This table gives the minimum direct gap, electron affinity and ionisation energy of 12 films with (010) faces, as obtained from HSE03 calculations carried out in VASP. The crystal structures used here had been relaxed beforehand with r2SCAN.

| crystal | crystal structure | film | minimum direct gap (eV) | electron affinity (eV) | ionisation energy (eV) |
|---|---|---|---|---|---|
| TiSiO4(010) | Cmmm | 12.6 Å | 2.305 | 6.2 | 8.5 |
| SiGeSnN4(010) | P2_1/m | 4.7 Å | 0.768 | 5.5 | 6.3 |
| Ga2InAs3(010) | Imm2 | 6.2 Å | 1.328 | 4.8 | 5.3 |
| Al2InSb3(010) | Imm2 | 13.3 Å | 1.605 | 4.0 | 5.0 |
| GaIn2Sb3(010) | Imm2 | 13.5 Å | 0.816 | 3.9 | 4.7 |
| AlGa2B3N6(010) | Cm | 4.3 Å | 1.660 | 3.9 | 5.5 |
| Ga3AsN2(010) | Cmc2_1 | 8.9 Å | 2.016 | 3.7 | 5.6 |
| Sc3AlN4(010) | C2/m | 4.6 Å | 1.125 | 2.8 | 3.9 |
| HfGeN2O(010) | Cc | 12.3 Å | 2.713 | 2.7 | 5.4 |
| Sc4AlN5(010) | Immm | 4.4 Å | 1.685 | 2.3 | 3.9 |
| YScN2(010) | C2/m | 9.9 Å | 1.551 | 2.1 | 3.6 |
| ScOF(010) | P2_1/c | 5.1 Å | 3.306 | 1.3 | 4.6 |

Looking down the table, one sees that the ionisation energy mostly follows the electron affinity: crystals with a larger electron affinity usually have a higher ionisation energy. Ga2InAs3(010) is an exception to this trend: its electron affinity is larger than that of Ga3AsN2(010) (4.8 eV against 3.7 eV), yet its ionisation energy is lower (5.3 eV against 5.6 eV). Averaged over the 4 crystals that contain scandium, the ionisation energy is 4.0 eV. For the others, the mean is 5.8 eV. The highest ionisation energy in the table belongs to TiSiO4(010), with 8.5 eV, and the lowest ionisation energy to YScN2(010), with 3.6 eV.